# Computed density of states near the Fermi level, mean nearest-neighbour distance and formation energy across crystals of four elements

Each of the 9 crystals of four elements in the table was calculated with vdW-DF-cx in SIESTA, and the columns give the resulting density of states near the Fermi level, mean nearest-neighbour distance and formation energy.

| crystal | DOS within 0.2 eV of the Fermi level (states/eV per atom) | mean nearest-neighbour distance (Å) | formation energy (eV/atom) |
|---|---|---|---|
| Sr2TiRuO6 (P4/mmm) | 0.37 | 2.1023 | -2.90 |
| KLaIrO4 (I4mm) | 0.53 | 2.1159 | -2.08 |
| TiTa2Nb2N5 (R-3m) | 0.46 | 2.1747 | -1.52 |
| RbVCuN2 (P-4m2) | 0.37 | 2.1697 | -0.53 |
| Ti2VMoSi4 (Pmm2) | 0.61 | 2.5959 | -0.43 |
| HgSnTeSe (P4/mmm) | 0.32 | 2.9716 | -0.34 |
| Au2SnPbS5 (P3m1) | 0.53 | 2.6257 | -0.25 |
| NiAgPdSn (Amm2) | 0.49 | 2.6667 | -0.16 |
| FeCoCuPd (Pmmm) | 0.82 | 2.5214 | 0.07 |

Of all entries, FeCoCuPd has the highest formation energy, 0.07 eV/atom, and Sr2TiRuO6 the lowest, -2.90 eV/atom. The mean nearest-neighbour distance generally follows the formation energy: a higher formation energy mostly comes with a larger mean nearest-neighbour distance. The tendency does not hold for FeCoCuPd and HgSnTeSe. With 0.07 eV/atom against -0.34 eV/atom, FeCoCuPd leads in formation energy, while its mean nearest-neighbour distance of 2.5214 Å is smaller than the 2.9716 Å of HgSnTeSe. Calculations like these do not tell whether every listed crystal can be made. Some have never been made and exist only on paper.